Table of band gaps for crystals that contain sulfur

The following 12 crystals that contain sulfur were calculated with SCAN. The program was VASP. The table shows their band gaps. Each structure had first been relaxed with a different method, PBEsol. One column differs in kind. The mean atomic mass follows from the formula and is not a calculated result.

| crystal | mean atomic mass (u) | band gap (eV) |
|---|---|---|
| Hg2TeS (P-4m2) | 140.2 | 0.0 |
| SmS (rock salt) | 91.2 | 0.0 |
| Cd4Se3S (P4/mmm) | 89.8 | 0.0 |
| ZnCd2Hg2S5 (Imm2) | 85.2 | 0.8 |
| OsS2 (Pnnm) | 84.8 | 0.4 |
| SnS (Cmcm) | 75.4 | 0.3 |
| PtSnS4 (Imma) | 73.7 | 1.0 |
| Ge3SnS4 (Cmmm) | 58.1 | 0.0 |
| Si2SnPbS6 (R3) | 57.4 | 1.3 |
| KMoS2 (P-1) | 49.8 | 1.0 |
| LiZnPS4 (I-4) | 33.1 | 3.0 |
| KCSN (Pbcm) | 24.3 | 4.4 |

An inverse trend is visible. Crystals with a larger band gap mostly show a lower mean atomic mass. Not every pair follows this. ZnCd2Hg2S5 has a band gap of 0.8 eV, and Ge3SnS4 one of 0.0 eV. The mean atomic mass of ZnCd2Hg2S5 is higher, however, at 85.2 u compared with 58.1 u.